# Crystals of space group P-6m2: minimum optical phonon frequency, Young's modulus, Debye temperature and elastic constant C33

Listed below are 12 crystals of space group P-6m2 together with their minimum optical phonon frequency, Young's modulus, Debye temperature and elastic constant C33, as calculated in MACE at the MACE-MPA-0 level.

| crystal | min. optical phonon at Γ (cm⁻¹) | Young's modulus (GPa) | elastic Debye temperature (K) | C33 (GPa) |
|---|---|---|---|---|
| TaV2N3 | 100.71 | 261.73 | 508.8 | 483.0 |
| Co2NiRu | 104.41 | 279.04 | 486.6 | 371.2 |
| Fe2SiGe | 92.56 | 227.20 | 517.0 | 291.4 |
| Sc2AlInO6 | −122.48 | 168.47 | 545.6 | 238.3 |
| Sc2GaInO6 | −123.83 | 167.02 | 513.4 | 226.7 |
| LaNi4Au | 54.27 | 126.49 | 291.1 | 226.6 |
| Ni3Cu3Sn2 | 84.47 | 131.87 | 324.5 | 224.6 |
| Y2GaInO6 | 42.32 | 166.57 | 469.6 | 223.7 |
| LuGaGe | −72.39 | 84.44 | 234.1 | 133.1 |
| LaGaGe | −76.91 | 106.31 | 293.3 | 118.7 |
| Zn2TeSe | 27.10 | 24.59 | 139.9 | 116.2 |
| LiLa2ZnTl2 | −48.33 | 58.05 | 189.7 | 41.6 |

There is a tendency, rather than a strict rule, for a higher Young's modulus to accompany a higher Debye temperature. Compare Co2NiRu with Sc2AlInO6. The Young's modulus is 279.04 GPa for Co2NiRu and 168.47 GPa for Sc2AlInO6, so Co2NiRu has the higher Young's modulus, but its Debye temperature is lower: 486.6 K against 545.6 K. For the Debye temperature, the extremes are Sc2AlInO6 (545.6 K) and Zn2TeSe (139.9 K), the former being the highest and the latter the lowest. The mean Debye temperature is 509.5 K among the 3 crystals that contain indium and 331.7 K among those that do not. In the table, a negative frequency stands for an imaginary one. An imaginary frequency means that the structure is not stable in this form.